Calculated formation energy, lattice parameter a and minimum optical phonon frequency of crystals of space group P3m1 that contain antimony

We report here the formation energy, lattice parameter a and minimum optical phonon frequency of 12 crystals of space group P3m1 that contain antimony, each calculated with r2SCAN in the unnamed plane-wave code.

| crystal | formation energy (eV/atom) | a (Å) | min. optical phonon at Γ (cm⁻¹) |
|---|---|---|---|
| InSbAsN | 0.3045 | 4.125 | 70.4 |
| Al3Ga2InSb6 | -0.2287 | 4.386 | 28.4 |
| GaAuPdSb | -0.2875 | 4.014 | 61.3 |
| AuPdSnSb | -0.2826 | 4.240 | 62.0 |
| AlInSbN | -0.0904 | 3.910 | 64.8 |
| InAgAuSb | -0.0995 | 4.359 | 65.2 |
| CuPd2Sb | 0.0884 | 3.159 | 66.3 |
| Al5InSb6 | -0.2462 | 4.396 | 29.2 |
| AlIn2SbP2 | -0.3578 | 4.243 | 47.5 |
| Al2In4Sb5P | -0.2406 | 4.457 | 25.2 |
| In6SbP5 | -0.3127 | 4.239 | 27.7 |
| AlGa3In2Sb6 | -0.2196 | 4.444 | 26.6 |

Crystals with a larger lattice parameter a tend to have a lower minimum optical phonon frequency. One departure from this trend involves InAgAuSb and GaAuPdSb: although the lattice parameter a of InAgAuSb is larger (4.359 Å versus 4.014 Å), its minimum optical phonon frequency, 65.2 cm⁻¹, is higher than that of GaAuPdSb, 61.3 cm⁻¹. In InSbAsN and AlInSbN we find one more exception: InSbAsN has the larger lattice parameter a (4.125 Å vs. 3.910 Å), while its minimum optical phonon frequency is higher (70.4 cm⁻¹ vs. 64.8 cm⁻¹). For the 6 entries that contain aluminium, the mean minimum optical phonon frequency is 37.0 cm⁻¹, against 58.8 cm⁻¹ for the others. AuPdSnSb and In6SbP5 have nearly the same lattice parameter a (4.240 Å and 4.239 Å) but clearly different minimum optical phonon frequencies (62.0 cm⁻¹ and 27.7 cm⁻¹). At 70.4 cm⁻¹, the minimum optical phonon frequency of InSbAsN is the highest in the table. That of Al2In4Sb5P, 25.2 cm⁻¹, is the lowest.